Below you'll find 18 crystals that contain rubidium with their band gaps on the k-point mesh. These are calculated values. The method was r2SCAN, run in VASP 6.6.1. The crystal structures had been relaxed beforehand with PBE+U, a different method from the one used here. A gap below 0.1 eV counts as zero. The mean atomic mass is not a result of the calculations. It follows from the formula.

| crystal | mean atomic mass (u) | gap on the k-point mesh (eV) |
|---|---|---|
| Rb3NiF6 (P-1) | 43 | 0.00 |
| Rb2LiVO4 (Cmc2_1) | 37 | 4.05 |
| Rb2ZnNi2O4 (C2/c) | 46 | 1.24 |
| RbKVF5 (C2/m) | 34 | 1.18 |
| Rb2NiSi2O6 (C222_1) | 35 | 1.03 |
| Rb2Mn2FeO4 (C2/c) | 45 | 0.71 |
| RbNaFeO2 (C2/c) | 39 | 1.19 |
| Rb2Co6O7 (Pnnm) | 42 | 1.12 |
| RbLiMnF6 (Imma) | 29 | 0.00 |
| Cs2RbMnF7 (P4/mbm) | 49 | 2.13 |
| RbNaVF6 (Imma) | 30 | 0.82 |
| RbKV2F10 (Pmc2_1) | 30 | 0.96 |
| RbVO3 (Pbcm) | 37 | 3.14 |
| Rb2NiSn2O6 (C222_1) | 51 | 0.28 |
| Rb2K2Mn3O5 (P-1) | 41 | 0.97 |
| RbK2Ni2F7 (I4/mmm) | 35 | 3.25 |
| Rb2V5O13 (I4mm) | 32 | 0.76 |
| Rb4Co2O5 (C2/c) | 49 | 0.86 |

Sorting by band gap on the k-point mesh doesn't bring the mean atomic mass into any clear order. RbKV2F10 has a band gap on the k-point mesh of 0.96 eV and Rb2K2Mn3O5 one of 0.97 eV, nearly the same. The mean atomic mass is 30 u for RbKV2F10 but 41 u for Rb2K2Mn3O5. Keep in mind that these calculations say nothing about whether each crystal can actually be made. A few are known only on paper.